Table of transverse speed of sound and elastic constant C44 for crystals that contain nitrogen

Below are 10 crystals that contain nitrogen. The transverse speed of sound and elastic constant C44 in the table come from PET-OMat-S+D3(BJ) calculations run in UPET. The mean atomic mass is not a calculated result. It follows directly from the chemical formula.

```
crystal   structure  transverse speed of sound (km/s)  mean atomic mass (u)  C44 (GPa)
Al2GaP2N      I-4m2                               4.2                 33.27       75.4
ScGaInN3       P3m1                               3.8                 45.25       90.0
GaInN2         P3m1                               3.4                 53.14       65.1
GaIn2N3       I-4m2                               3.1                 56.90       88.5
Zr3Si3N8       R-3m                               3.5                 33.57       52.2
Sc4InN5        I4/m                               5.1                 36.47      146.6
Si5CN8          I-4                               7.1                 18.89      226.8
YGaN2         P-4m2                               2.5                 46.66       20.9
Ge3N4         I-43d                               4.1                 39.13      141.2
YSc2N3        P-3m1                               5.4                 36.81      145.5
```

There is a tendency for the elastic constant C44 to be higher where the transverse speed of sound is higher. Al2GaP2N has a higher transverse speed of sound than ScGaInN3 (4.2 km/s vs. 3.8 km/s), yet the elastic constant C44 of Al2GaP2N is lower: 75.4 GPa vs. 90.0 GPa. Averaged over the 5 entries that contain gallium, the elastic constant C44 is 68.0 GPa. The remaining crystals average 142.5 GPa. Of all entries, Si5CN8 has the highest elastic constant C44 (226.8 GPa), while the elastic constant C44 of YGaN2 is lowest (20.9 GPa).